**Summary of band gap and effective hole mass for crystals of two elements**

The following table contains calculated values of the band gap and effective hole mass for 8 crystals of two elements. The calculations were performed in SIESTA with PBE. The crystal structures used here had previously been relaxed with PBEsol. The values of mean atomic mass were taken from the formulas and are not outputs of the calculations.

```
crystal,structure,band gap (eV),hole mass (mₑ),mean atomic mass (u)
Mg3P2,Pn-3m,1.1,0.6,26.97
Nb2O5,Cmmm,1.4,2.0,37.97
ZrO2,Pca2_1,3.8,1.9,41.07
Mg3As2,Pn-3m,0.6,0.5,44.55
In2S3,R-3c,0.5,0.7,65.16
ZrSe2,Pca2_1,0.5,0.3,83.06
BaSe,rock salt,2.3,0.5,108.15
BaTe,rock salt,2.0,0.4,132.47
```

In general, crystals with a higher mean atomic mass have a smaller effective hole mass, although the relation is not strict. One exception is ZrO2, compared with Mg3P2. Although the mean atomic mass of ZrO2 is higher (41.07 u against 26.97 u), its effective hole mass (1.9 mₑ) is larger than that of Mg3P2 (0.6 mₑ). The largest effective hole mass in the table belongs to Nb2O5 (2.0 mₑ). The smallest belongs to ZrSe2 (0.3 mₑ).

Calculated with PBE, band gaps usually come out smaller than in measurement.